The table lists the minimum direct gap, surface energy, ionisation energy and mean nearest-neighbour distance of 7 films with (010) faces. All values were calculated with PBEsol in the unnamed code.

```
crystal          crystal structure    film  minimum direct gap (eV)  surface energy (J/m²)  ionisation energy (eV)  mean nearest-neighbour distance (Å)
AlGa2In2P5(010)                 Cm   7.9 Å                    1.439                    0.8                    5.40                                2.375
Zn2SeS(010)                     Cm   7.8 Å                    2.176                    0.4                    5.86                                2.303
RuPSe(010)                  P2_1/c   5.9 Å                    0.296                    1.4                    4.95                                2.299
Ag2GeTeS2(010)                Imm2  11.9 Å                    0.164                    0.3                    4.89                                2.358
Mg3Cd2O5(010)                 Immm   6.7 Å                    1.724                    0.8                    5.13                                2.151
Mg2CdSe3(010)                   Cc  19.0 Å                    2.001                    0.4                    6.17                                2.558
VTlO3(010)                    Pbcm  11.0 Å                    2.713                    0.2                    6.86                                1.876
```

The range of minimum direct gap runs from 0.164 eV for Ag2GeTeS2(010) up to 2.713 eV for VTlO3(010). There is a clear tendency here. Where the minimum direct gap is larger, the ionisation energy is usually higher too. The tendency does not hold for Zn2SeS(010) and Mg2CdSe3(010). With 2.176 eV, Zn2SeS(010) has a larger minimum direct gap than Mg2CdSe3(010) (2.001 eV), while its ionisation energy, 5.86 eV, is lower than that of Mg2CdSe3(010) (6.17 eV).